## Calculated lattice parameter b and lattice parameter c of crystals of space group C2 that contain molybdenum

Calculations with PBEsol, carried out in GPAW, provide the lattice parameter b and lattice parameter c of the 11 crystals of space group C2 that contain molybdenum listed below.

| crystal | b (Å) | c (Å) |
|---|---|---|
| W2Mo4Si3 | 10.005 | 5.4571 |
| TiMoSi2Ge2 | 8.372 | 4.9259 |
| W2MoSiGe5 | 8.253 | 6.7323 |
| Mo3SiGe5 | 8.230 | 6.7199 |
| Pd3Pt5Mo4 | 8.227 | 4.7831 |
| Pd5Pt3Mo4 | 8.204 | 4.7776 |
| Pd7PtMo4 | 8.177 | 4.7755 |
| W2MoSi3Ge3 | 8.114 | 6.6888 |
| W2MoSi4Ge2 | 8.072 | 6.6556 |
| Mo3Si4Ge2 | 8.058 | 6.6368 |
| TaAl2W3Mo2 | 7.024 | 4.9949 |

The lattice parameter c and the lattice parameter b of these crystals do not appear to be related in any clear way. The lattice parameter c ranges from 4.7755 Å for Pd7PtMo4 to 6.7323 Å for W2MoSiGe5.